The transverse speed of sound, Young's modulus and longitudinal speed of sound shown here for 10 crystals of space group C2/m are calculated values. The unnamed code was used, with PBE as the method.

| crystal | transverse speed of sound (km/s) | Young's modulus (GPa) | longitudinal speed of sound (km/s) |
|---|---|---|---|
| YAl5N6 | 5.70 | 354.84 | 9.589 |
| YSc5N6 | 5.62 | 344.80 | 9.127 |
| Sc4GaN5 | 5.20 | 315.86 | 8.799 |
| AlGa6N7 | 4.66 | 358.42 | 7.801 |
| Si5Ge | 4.62 | 145.59 | 7.633 |
| NaNiO2 | 3.72 | 159.78 | 6.472 |
| Sr2HfRuO6 | 3.00 | 166.02 | 5.954 |
| Na2LiBi3S6 | 2.12 | 58.08 | 3.737 |
| Pb6Te2SeS3 | 1.85 | 66.34 | 3.253 |
| AgHgPd2 | 1.60 | 88.22 | 3.581 |

A tendency can be seen for the longitudinal speed of sound to be higher in crystals whose Young's modulus is higher. An exception is found for AlGa6N7 and YSc5N6: the Young's modulus of AlGa6N7 is higher (358.42 GPa against 344.80 GPa), yet its longitudinal speed of sound is lower (7.801 km/s against 9.127 km/s).

For Sr2HfRuO6 and Si5Ge, too, the tendency does not hold. The Young's modulus of Sr2HfRuO6 is higher (166.02 GPa against 145.59 GPa), but a longitudinal speed of sound of 5.954 km/s is calculated for Sr2HfRuO6, which is lower than the 7.633 km/s obtained for Si5Ge. Among the listed crystals, 4 contain nitrogen. Their mean Young's modulus is 343.48 GPa, against 114.00 GPa for the others. For AlGa6N7, a Young's modulus of 358.42 GPa is calculated, which is the highest in the table. The lowest Young's modulus is that of Na2LiBi3S6, 58.08 GPa.